## Ionisation energy, mean nearest-neighbour distance, surface energy and minimum direct gap calculated for films with (0001) faces

For 7 films with (0001) faces, the ionisation energy, mean nearest-neighbour distance, surface energy and minimum direct gap were calculated with PBEsol using VASP 6.6.1, and the results are collected in the table.

| crystal | crystal structure | film | ionisation energy (eV) | mean nearest-neighbour distance (Å) | surface energy (J/m²) | minimum direct gap (eV) |
|---|---|---|---|---|---|---|
| Te(0001) | P3_121 | 6.0 Å | 5.411 | 3.03 | 0.2 | 1.0 |
| Na3Sb(0001) | P6_3/mmc | 14.2 Å | 2.828 | 3.09 | 0.3 | 0.5 |
| GeO2(0001) | P3_221 | 9.5 Å | 8.253 | 1.74 | 0.7 | 3.6 |
| Mg2Pt3O8(0001) | R-3m | 9.7 Å | 7.063 | 2.01 | 0.7 | 1.7 |
| Lu2O3(0001) | P-3m1 | 5.7 Å | 6.440 | 2.23 | 0.9 | 3.5 |
| Ga2O3(0001) | R-3c | 13.4 Å | 6.938 | 1.89 | 1.1 | 2.8 |
| Y2O3(0001) | R-3c | 12.5 Å | 3.442 | 2.17 | 1.5 | 2.5 |

- In this set, the minimum direct gap was largest for GeO2(0001), with 3.6 eV, and smallest for Na3Sb(0001), with 0.5 eV.
- On the whole, the minimum direct gap was smaller where the mean nearest-neighbour distance was larger, although the tendency was not strict.
- Lu2O3(0001) did not follow this tendency. Its mean nearest-neighbour distance was larger than that of Mg2Pt3O8(0001) (2.23 Å against 2.01 Å), yet its minimum direct gap was larger, at 3.5 eV against 1.7 eV.